Using SOGGA11 as implemented in VASP, we computed the volume per atom, density of states near the Fermi level, density and Fermi velocity of 7 crystals of two elements, and the table shows them side by side.

| crystal | volume per atom (Å³) | DOS within 0.2 eV of the Fermi level (states/eV per atom) | density (g/cm³) | mean Fermi velocity (×10⁵ m/s) |
|---|---|---|---|---|
| ThBi (CsCl type) | 28.7 | 0.991 | 12.765 | 4.0 |
| ThBi (R-3m) | 28.8 | 0.974 | 12.718 | 6.2 |
| TaAs (rock salt) | 18.7 | 0.826 | 11.386 | 6.1 |
| TaP (rock salt) | 16.7 | 0.728 | 10.528 | 7.2 |
| TaN (rock salt) | 10.6 | 0.409 | 15.211 | 9.8 |
| HfN (rock salt) | 11.6 | 0.299 | 13.834 | 10.9 |
| AlAg2 (I4/mmm) | 17.3 | 0.243 | 7.751 | 11.3 |

Crystals with a higher Fermi velocity tend to have a lower density of states near the Fermi level. ThBi (R-3m) and TaAs do not fit the pattern. The Fermi velocity of ThBi (R-3m), 6.2 ×10⁵ m/s, is higher than that of TaAs, 6.1 ×10⁵ m/s, but its density of states near the Fermi level is higher: 0.974 states/eV per atom versus 0.826 states/eV per atom. Replacing one element, step by step, by the one below it in the same group lowers the Fermi velocity throughout: TaN 9.8 ×10⁵ m/s, TaP 7.2 ×10⁵ m/s, TaAs 6.1 ×10⁵ m/s.